For each of 17 crystals that contain oxygen, the following table gives the electronic permittivity and minimum optical phonon frequency as calculated with PBEsol in VASP.

| crystal | electronic relative permittivity | min. optical phonon at Γ (cm⁻¹) |
|---|---|---|
| SrSnO3 (cubic perovskite) | 4.3 | 60 |
| GaHO2 (Pnma) | 3.8 | 108 |
| CdGeH2O4 (Pm) | 4.3 | 112 |
| Hf2ZnCdO6 (R3) | 4.7 | 106 |
| SrAs2O6 (P-31m) | 3.5 | 127 |
| YAl3O6 (R-3) | 3.3 | 152 |
| Ca2CdO3 (P-3m1) | 4.4 | 109 |
| Li2TaNbO6 (R-3) | 5.9 | −81 |
| SnSiO4 (I-4m2) | 3.7 | 141 |
| SiO2 (Pna2_1) | 2.2 | 92 |
| LuGaO3 (P3m1) | 4.6 | 88 |
| SnO2 (P3_221) | 4.0 | 96 |
| NaLiTa2O6 (P4/mmm) | 5.3 | −203 |
| Mg5ZnO6 (Cmmm) | 3.5 | 170 |
| Na2TaNbO6 (Pmm2) | 5.3 | −72 |
| NaTaO3 (Pnma) | 5.3 | 61 |
| ZnGeO3 (R-3) | 4.4 | 128 |

At the upper end of the range of electronic permittivity lies Li2TaNbO6 with 5.9, and at the lower end SiO2 with 2.2. In most cases, a higher electronic permittivity goes together with a lower minimum optical phonon frequency. This does not hold for ZnGeO3 compared with SiO2. With a higher electronic permittivity, 4.4 versus 2.2, ZnGeO3 nonetheless has a higher minimum optical phonon frequency, 128 cm⁻¹ versus 92 cm⁻¹. Imaginary phonon frequencies appear in this table with a negative sign. Any such value means that the structure is unstable in this form. Whether each of these crystals can actually be made is not shown by such calculations. Some are known only on paper.